We calculated the mean nearest-neighbour distance, lattice parameter b and lattice parameter c of 7 crystals of space group Pccm. The calculations used PBE and were run in GPAW.

```json
[
  {"crystal": "NaCuTe2H2", "mean nearest-neighbour distance (Å)": 2.013, "b (Å)": 6.6798, "c (Å)": 7.044},
  {"crystal": "KNaH2S2", "mean nearest-neighbour distance (Å)": 1.914, "b (Å)": 7.6551, "c (Å)": 8.006},
  {"crystal": "NaCuH2S2", "mean nearest-neighbour distance (Å)": 1.778, "b (Å)": 6.5366, "c (Å)": 6.477},
  {"crystal": "NaCuH2Se2", "mean nearest-neighbour distance (Å)": 1.908, "b (Å)": 6.5306, "c (Å)": 6.725},
  {"crystal": "NaLiH2S2", "mean nearest-neighbour distance (Å)": 1.799, "b (Å)": 6.2843, "c (Å)": 6.738},
  {"crystal": "NaCuH2O2", "mean nearest-neighbour distance (Å)": 1.419, "b (Å)": 5.8176, "c (Å)": 6.266},
  {"crystal": "NaAgH2S2", "mean nearest-neighbour distance (Å)": 1.821, "b (Å)": 6.4038, "c (Å)": 7.155}
]
```

As a tendency, the mean nearest-neighbour distance is larger in crystals whose lattice parameter b is larger. Compare NaCuH2S2 with NaAgH2S2. The lattice parameter b is 6.5366 Å for NaCuH2S2 and 6.4038 Å for NaAgH2S2. The mean nearest-neighbour distance is 1.778 Å for NaCuH2S2 and 1.821 Å for NaAgH2S2, so it is smaller for the crystal with the larger lattice parameter b.